Listed below are 16 point defects in crystals that contain manganese with their maximum atomic spin moment and maximum gap near the Fermi level, calculated in the unnamed plane-wave code at the PBE level.

\begin{tabular}{lrrrr}
\hline
crystal & crystal structure & defect & max. spin moment of an atom (μB) & max. gap near the Fermi level (eV) \\
\hline
Na4Li2MnCl8 & I4/mmm & close pair of Br dopants, cell of 30 atoms & 4.37 & 2.4 \\
CaMnF4 & I4/mcm & Ba-doped, cell of 24 atoms & 4.11 & 2.2 \\
MnAl2O4 & spinel & Bi-doped, cell of 56 atoms & 3.86 & 2.2 \\
Cs2MnTe2 & C2/c & Ag-doped, cell of 30 atoms & 4.10 & 1.5 \\
NaMnO2 & P2/c & O interstitial, cell of 33 atoms & 3.05 & 1.4 \\
Li2MgMn3O8 & R-3m & Li vacancy, cell of 55 atoms & 2.46 & 0.9 \\
MnSnO3 & R-3 & Sn-on-Mn antisite, cell of 40 atoms & 4.05 & 0.9 \\
Li2Mn3CdO8 & R-3m & Be-doped, cell of 28 atoms & 2.42 & 0.8 \\
MnZnO2 & P1 & O vacancy (site 3 of 4), cell of 31 atoms & 3.79 & 0.8 \\
MnAlO3 & P-1 & O vacancy (site 3 of 3), cell of 29 atoms & 3.45 & 0.7 \\
SrMn2O4 & I4\_1/a & Sr vacancy, cell of 27 atoms & 2.92 & 0.5 \\
Ti2MnNiO6 & R3 & H interstitial, cell of 41 atoms & 3.78 & 0.5 \\
MnS & Cmc2\_1 & Mn interstitial, cell of 33 atoms & 3.87 & 0.4 \\
MnZnS2 & Cm & Zn interstitial, cell of 33 atoms & 3.90 & 0.4 \\
MnO & R-3m & Mn vacancy, +4.5\% biaxial strain in the (0001) plane, cell of 31 atoms & 3.97 & 0.3 \\
MnSe & rock salt & Al-doped, cell of 28 atoms & 4.16 & 0.2 \\
\hline
\end{tabular}

The maximum atomic spin moment ranges from 2.42 μB for Be-doped Li2Mn3CdO8 to 4.37 μB for Na4Li2MnCl8 (close pair of Br dopants). The maximum atomic spin moment and the maximum gap near the Fermi level appear unrelated in these data. Bi-doped MnAl2O4 and the O vacancy in MnZnO2 have nearly the same maximum atomic spin moment (3.86 μB and 3.79 μB) but clearly different maximum gaps near the Fermi level (2.2 eV and 0.8 eV).